## Table of outward shift of the neighbours and gap between filled and empty levels for tellurium vacancies in crystals that contain tellurium

For 18 tellurium vacancies in crystals that contain tellurium, the outward shift of the neighbours and gap between filled and empty levels were calculated with r2SCAN using VASP and are given below.

```
crystal      crystal structure                                                             defect  mean outward shift of neighbours (Å)  gap between filled and empty levels (eV)
MgCdTe2                   P3m1               Te vacancy (next to 3 Cd and 1 Mg), cell of 35 atoms                                 −0.19                                       1.6
CdTe               zinc blende                                       Te vacancy, cell of 31 atoms                                 −0.12                                       1.5
Cd2PbTe2Se                  Cm                         Te vacancy (site 4 of 4), cell of 35 atoms                                 −0.69                                       1.1
Cd2HgTe3                 I-4m2               Te vacancy (next to 2 Cd and 2 Hg), cell of 29 atoms                                 −0.24                                       1.0
Ga2Te5                    I4/m                         Te vacancy (3-fold site), cell of 27 atoms                                 −0.33                                       0.9
Cd5Te4S                    R3m                         Te vacancy (site 4 of 4), cell of 29 atoms                                 −0.44                                       0.7
Mg2ZnTe2S                 P3m1                        Te vacancy (next to 4 Mg), cell of 23 atoms                                 −0.34                                       0.7
SnPb4Te3Se2                R3m                         Te vacancy (site 3 of 3), cell of 29 atoms                                 −0.16                                       0.7
Cd3TeSeS                  P3m1                         Te vacancy (site 2 of 2), cell of 35 atoms                                 −0.38                                       0.6
BiSbTe2Se                    –                  Te vacancy (site 3 of 4), sheet, cell of 19 atoms                                 −0.13                                       0.6
BiSbTe3                      –        Te vacancy (next to 3 Bi and 3 Sb), sheet, cell of 19 atoms                                 −0.12                                       0.4
Ge4SnTe3Se2                 Cm                         Te vacancy (site 1 of 3), cell of 29 atoms                                 −0.30                                       0.4
Pb3TeSe2                  Immm                                       Te vacancy, cell of 29 atoms                                 −0.11                                       0.3
Ge6Te5Se                    Cm                         Te vacancy (site 1 of 5), cell of 35 atoms                                 −0.10                                       0.3
PtTe2                     Pa-3                                       Te vacancy, cell of 23 atoms                                  0.14                                       0.0
InBi2SbTe6                   –  Te vacancy (next to 4 Bi, 1 In and 1 Sb), sheet, cell of 19 atoms                                 −0.11                                       0.0
HgPb3Te3Se                Amm2               Te vacancy (next to 2 Hg and 4 Pb), cell of 31 atoms                                  0.29                                       0.0
PdPtTe4                 P2_1/c         Te vacancy (next to 2 Pd, 1 Pt and 1 Te), cell of 23 atoms                                  0.04                                       0.0
```

Values of outward shift of the neighbours extend from −0.69 Å, calculated for the Te vacancy in Cd2PbTe2Se, up to 0.29 Å, calculated for the Te vacancy in HgPb3Te3Se. Crystals with a larger gap between filled and empty levels tend to have a smaller outward shift of the neighbours. An exception is formed by the Te vacancy in CdTe and the Te vacancy in Cd3TeSeS: the Te vacancy in CdTe has the larger gap between filled and empty levels (1.5 eV against 0.6 eV), yet its outward shift of the neighbours is larger (−0.12 Å against −0.38 Å).